This table holds calculated mean nearest-neighbour distance and minimum direct gap for 15 crystals that contain gold. The calculations used r2SCAN+rVV10 and were run in VASP.

```
crystal,structure,mean nearest-neighbour distance (Å),minimum direct gap (eV)
Rb3AuO,Pm-3m,2.96,0.282
Cu7AuO4,P2/m,1.85,0.646
K3AuO,Pm-3m,2.81,0.708
AlGaAu2S4,I-4,2.32,0.830
Au3AsSeS2,Cm,2.34,1.228
Au4BrN,P-43m,2.07,1.248
InAuO2,R-3m,2.08,1.352
AuCl3,P2_1/c,2.29,1.486
NaAuC2N2,R-3,1.52,1.526
CsAu,CsCl type,3.64,1.687
RbAu,CsCl type,3.50,1.744
AuBr,P4_2/ncm,2.48,1.806
AuI,P4_2/ncm,2.63,2.037
AuCl,P4_2/ncm,2.33,2.129
AlAuO2,R-3m,1.96,2.240
```

The mean nearest-neighbour distance does not follow the minimum direct gap in any clear way here. Along AuCl 2.33 Å, AuBr 2.48 Å, AuI 2.63 Å, where one element moves down its group, the mean nearest-neighbour distance rises step by step.